13 crystals that contain iridium with their volume per atom, shear modulus and elastic constant C44, calculated with MACE-MPA-0 in MACE.

| crystal | structure | volume per atom (Å³) | shear modulus (GPa) | C44 (GPa) |
|---|---|---|---|---|
| YIr5 | P6/mmm | 17.57 | 84.2 | 83.7 |
| PtIrMo6 | Pm-3 | 15.50 | 73.3 | 55.5 |
| TiCo2Ir | P4/mmm | 12.73 | 100.2 | 143.0 |
| Ir3RuSi3Ge | R3 | 13.45 | 101.8 | 91.8 |
| ThCdIr | P-62m | 22.56 | 29.0 | 41.9 |
| GaIr | CsCl type | 14.21 | 45.8 | 69.9 |
| Co8Pd3Ir3 | P3m1 | 12.88 | 98.6 | 73.8 |
| Mn3Al3IrSn | P-6m2 | 14.50 | 45.1 | 32.4 |
| Co2NiIr | P3m1 | 12.12 | 107.7 | 83.1 |
| TiAlIr2 | P4/mmm | 14.50 | 94.8 | 92.8 |
| Co3IrRu | I4mm | 12.42 | 125.6 | 157.7 |
| MgIr2O4 | spinel | 11.74 | 4.7 | 2.8 |
| IrMoSi | half-Heusler | 16.80 | 79.3 | 88.4 |

Co3IrRu tops the table in shear modulus with 125.6 GPa, and MgIr2O4 comes last with 4.7 GPa. On the whole, the higher the shear modulus, the higher the elastic constant C44. Against the trend, Co2NiIr has a higher shear modulus than TiAlIr2, 107.7 GPa against 94.8 GPa, while its elastic constant C44 of 83.1 GPa is lower than the 92.8 GPa of TiAlIr2. Co8Pd3Ir3 and IrMoSi are a further exception: Co8Pd3Ir3 has the higher shear modulus (98.6 GPa against 79.3 GPa), yet its elastic constant C44 is lower (73.8 GPa against 88.4 GPa).